**Crystals of space group Pna2_1: calculated band gap and volume per atom**

The table below lists the band gap and volume per atom of 10 crystals of space group Pna2_1, as calculated with r2SCAN in the unnamed plane-wave code. The mean atomic mass is taken from the chemical formula and does not depend on the calculations.

```
crystal  mean atomic mass (u)  band gap (eV)  volume per atom (Å³)
ZnHgSe2                105.98            0.5                25.868
ZnSnN2                  53.03            0.5                13.467
MgGeSb2                 85.11            0.7                31.506
CdGeN2                  53.26            1.4                13.119
MgGeP2                  39.72            1.7                22.140
LiInSe2                 69.93            2.2                26.422
ZnGeN2                  41.51            2.3                11.346
Ga2O3                   37.49            3.2                10.152
LiGaO2                  27.17            4.0                10.723
SiO2                    20.03            6.4                14.704
```

Averaged over the 3 crystals that contain oxygen, the band gap is 4.5 eV. For the rest of the table the mean is 1.3 eV. For most pairs of crystals in the table, the one whose mean atomic mass is higher has the smaller band gap. Not every pair fits the tendency. The mean atomic mass of LiInSe2 (69.93 u) is higher than that of ZnSnN2 (53.03 u), but the band gap of LiInSe2, 2.2 eV, is larger than the 0.5 eV found for ZnSnN2.